Calculated mean nearest-neighbour distance and formation energy of crystals that contain copper

For 14 crystals that contain copper, the mean nearest-neighbour distance and formation energy were computed with LDA using SIESTA 5.4.2, and the results are given in the table.

```
crystal        structure  mean nearest-neighbour distance (Å)  formation energy (eV/atom)
InCuSn2            P-6m2                                 2.72                      0.0722
CsRbInCuCl6        F-43m                                 2.64                     −1.7840
AlCuRu2            I-4m2                                 2.60                     −0.0823
Al2CuAgTe4            P1                                 2.57                     −0.1808
CuI          zinc blende                                 2.56                     −0.3271
CuSn           NiAs type                                 2.56                      0.0167
Cu4GeSnTe6            Cm                                 2.55                      0.0737
AlCu             WC type                                 2.55                     −0.1306
CuPd           CsCl type                                 2.54                     −0.1011
CaCu5             P6/mmm                                 2.50                     −0.0936
NiCuSn              P3m1                                 2.47                      0.3354
Ni2Cu5              C2/m                                 2.45                      0.0182
CuScO2               R3m                                 1.96                     −2.4071
AlCuH4              Cmmm                                 1.77                     −0.0374
```

Within this set, the mean nearest-neighbour distance does not follow the formation energy in any recognizable way. Among these crystals, NiCuSn shows the highest formation energy (0.3354 eV/atom), while CuScO2 shows the lowest (−2.4071 eV/atom).